Mean nearest-neighbour distance and density computed for crystals of space group P3m1

Calculated values of mean nearest-neighbour distance and density for 9 crystals of space group P3m1 follow. Method: PBE+D3(BJ), program: GPAW 26.7.0. Unlike the other columns, mean atomic mass follows directly from the formula.

| crystal | mean nearest-neighbour distance (Å) | density (g/cm³) | mean atomic mass (u) |
|---|---|---|---|
| Al2GaP3 | 2.3634 | 2.93 | 36 |
| ZrTi2SeS5 | 2.4746 | 4.00 | 47 |
| ZnSnN2 | 2.0440 | 6.46 | 53 |
| Zn2BrN | 2.0886 | 5.29 | 56 |
| VSnSe3S | 2.5660 | 5.61 | 73 |
| ReMoSeS3 | 2.4165 | 7.12 | 76 |
| TaSnSe2S2 | 2.5823 | 6.72 | 87 |
| Ta2TeSe2S | 2.5859 | 8.80 | 113 |
| TaWTeSe3 | 2.5969 | 9.35 | 122 |

TaWTeSe3 has the largest mean nearest-neighbour distance in the table, 2.5969 Å, and ZnSnN2 the smallest, 2.0440 Å. Where the mean atomic mass is higher, the mean nearest-neighbour distance is usually larger too. Compare ZnSnN2 with Al2GaP3: mean atomic mass 53 u and 36 u, mean nearest-neighbour distance 2.0440 Å and 2.3634 Å. Here the higher mean atomic mass comes with the smaller mean nearest-neighbour distance. Zn2BrN is another exception. Its mean atomic mass is higher than that of ZrTi2SeS5 (56 u against 47 u), yet its mean nearest-neighbour distance is smaller than that of ZrTi2SeS5 (2.0886 Å against 2.4746 Å).